## The band gap and effective hole mass of crystals of space group I-4m2 that contain oxygen, as calculated

Here are 6 crystals of space group I-4m2 that contain oxygen with their band gap and effective hole mass, calculated with WC using GPAW 26.7.0. The crystal structures were relaxed with PBEsol before these calculations. Only the mean atomic mass is not a result of the calculations, since it follows from the formula.

```
crystal   mean atomic mass (u)  band gap (eV)  hole mass (mₑ)
ScTaO4                      48           2.68             1.8
GeSnO4                      43           1.23             3.0
LuTaO4                      70           2.55             2.6
YTaO4                       56           2.54             2.9
TaAlO4                      45           2.28             2.5
NbVBi2O8                    57           2.55             0.7
```

In terms of effective hole mass, the range runs from 0.7 mₑ for NbVBi2O8 up to 3.0 mₑ for GeSnO4. Crystals with a larger effective hole mass mostly have a smaller band gap, though not in every case. Against this, ScTaO4 has a larger effective hole mass than NbVBi2O8 (1.8 mₑ against 0.7 mₑ), while its band gap is larger: 2.68 eV against 2.55 eV.